Crystals that contain indium: density and volume per atom

The table lists density and volume per atom for 16 crystals that contain indium, calculated with rVV10 in the unnamed code. Mean atomic mass needs no calculation. The formula fixes it.

| crystal | structure | density (g/cm³) | mean atomic mass (u) | volume per atom (Å³) |
|---|---|---|---|---|
| InBN2 | Cm | 5.546 | 38 | 11.50 |
| Zn2In2S5 | R3m | 4.199 | 58 | 22.88 |
| InBN2 | C2/m | 5.444 | 38 | 11.72 |
| InB2SbN2 | Cm | 3.799 | 48 | 20.85 |
| GaInSbN | Cm | 6.148 | 80 | 21.63 |
| In4Te3S3 | C2/m | 5.429 | 94 | 28.70 |
| In2Ge2O5 | P-3m1 | 6.013 | 51 | 13.96 |
| InB5PN5 | P3m1 | 3.444 | 22 | 10.84 |
| InB3N4 | P-6m2 | 3.328 | 25 | 12.68 |
| InB2PN2 | Amm2 | 3.751 | 33 | 14.42 |
| AlInP2 | P4/mmm | 4.337 | 51 | 19.50 |
| In2Bi2Te5S | Pm | 6.693 | 132 | 32.69 |
| In2TeO3 | Pma2 | 5.162 | 68 | 21.73 |
| InBN2 | P-3m1 | 4.596 | 38 | 13.88 |
| In4Sb2Te8S | C2/m | 6.027 | 117 | 32.25 |
| GaInSeS | P-6m2 | 4.635 | 74 | 26.47 |

The volume per atom ranges from 10.84 Å³ for InB5PN5 to 32.69 Å³ for In2Bi2Te5S. As a rule, the entries with larger volumes per atom also show higher mean atomic masses. Zn2In2S5 and GaInSbN go against this: Zn2In2S5 has the larger volume per atom (22.88 Å³ against 21.63 Å³), yet its mean atomic mass is lower, 58 u against 80 u. Likewise, InB3N4 has a larger volume per atom than InBN2 (Cm), with 12.68 Å³ against 11.50 Å³, but a lower mean atomic mass, with 25 u against 38 u. The 5 crystals that contain sulfur have a mean volume per atom of 28.60 Å³, the others one of 15.70 Å³.